Calculation record: band gap, mean nearest-neighbour distance and density of crystals that contain magnesium

For 10 crystals that contain magnesium, the band gap, mean nearest-neighbour distance and density were calculated with PBEsol, using VASP, and are listed below.

```
crystal,structure,band gap (eV),mean nearest-neighbour distance (Å),density (g/cm³)
Sr2MgWO6,P4/mcc,1.65,2.0616,6.39
Mg3ZnTe4,Cm,1.63,2.7096,4.21
MgCo2O4,spinel,0.80,1.9119,5.21
Mg6Sb3As,Cm,0.19,2.7793,3.95
LiMg2Ge,F-43m,0.00,2.8874,2.87
Mg10ZnAs,Amm2,0.00,2.9903,2.54
Li5Mg3,Cmmm,0.00,2.9351,1.12
MgAlAg2,Heusler,0.00,2.7813,6.69
Mg3SbAsP4,P-43m,0.00,2.5506,3.05
MgGeSbAs,P1,0.00,2.5338,4.39
```

Crystals with a larger mean nearest-neighbour distance tend to have a lower density. MgAlAg2 and Mg3SbAsP4 depart from this tendency. The mean nearest-neighbour distance of MgAlAg2 is larger (2.7813 Å against 2.5506 Å), but its density is higher (6.69 g/cm³ against 3.05 g/cm³).